### Films that contain rhodium, calculated work function and density of states near the Fermi level

Values of work function and density of states near the Fermi level for 6 films that contain rhodium follow. They were calculated with PBEsol in SIESTA 5.4.2. Structures were relaxed beforehand with PBE.

```
crystal       crystal structure    film  work function (eV)  DOS within 0.2 eV of the Fermi level (states/eV per atom)
LaRhSi3(100)               I4mm   4.3 Å                 3.9                                                       0.68
AlRh(110)             CsCl type   8.5 Å                 4.8                                                       0.42
CoRh(10-10)                R-3m   5.3 Å                 4.4                                                       1.61
Rh3W(0001)             P6_3/mmc   6.6 Å                 5.2                                                       1.45
RhSi(010)                P2_1/c   9.2 Å                 4.6                                                       0.30
Co2Rh(10-10)          CdI2 type  11.3 Å                 4.4                                                       1.32
```

Density of states near the Fermi level and work function show no clear relation in this table. The work function ranges from 3.9 eV for LaRhSi3(100) to 5.2 eV for Rh3W(0001).